## Results for point defects in crystals that contain tungsten: density of states near the Fermi level and maximum shift of a host atom

This table lists the density of states near the Fermi level and maximum shift of a host atom of 10 point defects in crystals that contain tungsten, calculated with PBE in GPAW.

| crystal | crystal structure | defect | DOS within 0.4 eV of the Fermi level (states/eV per atom) | max. shift of a host atom (Å) |
|---|---|---|---|---|
| W2MoSi6 | Fmmm | C interstitial, cell of 28 atoms | 0.2 | 0.238 |
| WC | WC type | W vacancy, −3% biaxial strain in the (0001) plane, cell of 35 atoms | 0.2 | 0.089 |
| W3Si4Ge2 | Fmm2 | Ge-on-W antisite (next to 2 Ge and 8 Si), cell of 27 atoms | 0.3 | 0.085 |
| Al10WMo | P312 | W-on-Al antisite (site 4 of 5), cell of 36 atoms | 0.3 | 0.047 |
| WSi2 | I4/mmm | Si vacancy, cell of 26 atoms | 0.3 | 0.137 |
| W4Si7Ge | Amm2 | Si vacancy (site 4 of 5), cell of 23 atoms | 0.3 | 0.145 |
| WMo3N4 | P-3m1 | Mo vacancy (site 1 of 2), cell of 31 atoms | 0.4 | 0.174 |
| NbW2 | I4/mmm | H interstitial, −1.6% biaxial strain in the (001) plane, cell of 28 atoms | 0.4 | 0.073 |
| TaWMo5P7 | P3m1 | Ta-on-P antisite (site 3 of 7), cell of 42 atoms | 0.4 | 0.381 |
| TaWMo | P3m1 | Mo vacancy, cell of 26 atoms | 0.6 | 0.150 |

There is no clear connection between the maximum shift of a host atom and the density of states near the Fermi level for these crystals. The maximum shift of a host atom ranges from 0.047 Å for the W-on-Al antisite in Al10WMo up to 0.381 Å for the Ta-on-P antisite in TaWMo5P7.